**Data on crystals of four elements: shear modulus and longitudinal speed of sound**

The shear modulus and longitudinal speed of sound of the 15 crystals of four elements in the following table are calculated values, obtained with PET-OMat-S+D3(BJ) as implemented in UPET.

```
crystal             shear modulus (GPa)  longitudinal speed of sound (km/s)
AlGaB2N4 (Cm)                       162                              10.337
Y6ScGaN8 (C2/m)                     103                               7.184
Sr2VGaO6 (Fm-3m)                     99                               7.305
TaNbAs2O10 (Pm)                      70                               5.953
Ga4SeC2S (I-4)                       64                               5.977
Ga5Sb2AsP2 (P1)                      39                               4.755
Ga3InSbAs3 (Cm)                      32                               4.304
MgZn3Be2Se6 (P31m)                   30                               4.723
AlInSbAs (Pm)                        26                               4.220
Sr2AlIn3S8 (Pm)                      21                               4.137
InCuTeS (P1)                         20                               3.868
In5CuSe4S4 (Cmm2)                    18                               3.452
MgCd5SeS5 (Cm)                       16                               4.156
Cs5Sr2Bi2Sb (I4mm)                    8                               2.343
Sc4CdAs4S (R3m)                       4                               4.098
```

The shear modulus ranges from 4 GPa for Sc4CdAs4S up to 162 GPa for AlGaB2N4. In general, a higher longitudinal speed of sound goes along with a higher shear modulus in this set.

The tendency does not hold for every pair. MgCd5SeS5 has the higher longitudinal speed of sound (4.156 km/s against 3.868 km/s for InCuTeS), yet its shear modulus of 16 GPa is lower than that of InCuTeS, at 20 GPa. Another case of this kind is found in Sc4CdAs4S and In5CuSe4S4. At 4.098 km/s, the longitudinal speed of sound of Sc4CdAs4S is higher than the 3.452 km/s of In5CuSe4S4, but the shear modulus of Sc4CdAs4S, 4 GPa, is lower than the 18 GPa of In5CuSe4S4. Among the 6 crystals that contain gallium, the shear modulus averages 83 GPa, whereas the others give a mean of 24 GPa.